Listed here are 6 crystals that contain cobalt together with their maximum atomic spin moment and formation energy. The values were computed with r2SCAN in VASP 6.6.1. The mean atomic mass requires no calculation of the kind described here. It is fixed by the formula.

| crystal | max. spin moment of an atom (μB) | formation energy (eV/atom) | mean atomic mass (u) |
|---|---|---|---|
| Mn3GaCo4 (I4_1/amd) | 3.0 | −0.20 | 58.78 |
| Mn2FeCo2Ni7 (Pm) | 3.6 | −0.14 | 57.87 |
| Al7Co5Pt2 (P2/m) | 0.9 | −0.71 | 62.41 |
| KCoF3 (P4/mmm) | 2.7 | −2.56 | 31.01 |
| Al7Co4NiPt2 (Pm) | 0.9 | −0.73 | 62.39 |
| MnAlCo2 (Pm-3m) | 3.2 | −0.34 | 49.95 |

The data show that a larger maximum atomic spin moment is usually found alongside a higher formation energy. Against the tendency, Al7Co5Pt2 shows a higher formation energy than KCoF3 (−0.71 eV/atom against −2.56 eV/atom) together with a smaller maximum atomic spin moment (0.9 μB against 2.7 μB).